The table lists the electron affinity, minimum direct gap and ionisation energy of 10 films that contain oxygen, calculated with PBE in SIESTA. The structures had been relaxed beforehand with LDA.

```
crystal          crystal structure                   film  electron affinity (eV)  minimum direct gap (eV)  ionisation energy (eV)
SiO2(110)                      I-4                 12.3 Å                   3.860                      4.1                   7.848
CaMoO4(001)                 I4_1/a                 13.8 Å                   3.850                      3.2                   7.098
ScZnAlO4(11-20)                R3m                  4.8 Å                   2.386                      3.2                   5.504
TiO2(001)                        –  9 Å, O at the surface                   3.623                      2.5                   6.116
ZrO2(010)                   P2_1/c                  5.2 Å                   1.020                      2.5                   3.508
InGaZnO4(11-20)                R3m                  6.6 Å                   4.395                      1.9                   6.207
SnSiO4(010)                   Cmmm                 12.7 Å                   5.519                      1.7                   7.210
ScInCdO4(11-20)                R3m                  5.1 Å                   3.554                      1.6                   5.060
HfWO4(001)                  P2_1/c                  5.1 Å                   3.314                      1.1                   4.332
Ti3S2O4(001)                     –  9 Å, S at the surface                   5.440                      0.6                   5.959
```

- A higher ionisation energy tended to go with a larger electron affinity.
- One exception was CaMoO4(001): its ionisation energy was higher than that of Ti3S2O4(001) (7.098 eV against 5.959 eV), yet its electron affinity was smaller (3.850 eV against 5.440 eV).
- Of all entries, the electron affinity was largest for SnSiO4(010) (5.519 eV) and smallest for ZrO2(010) (1.020 eV).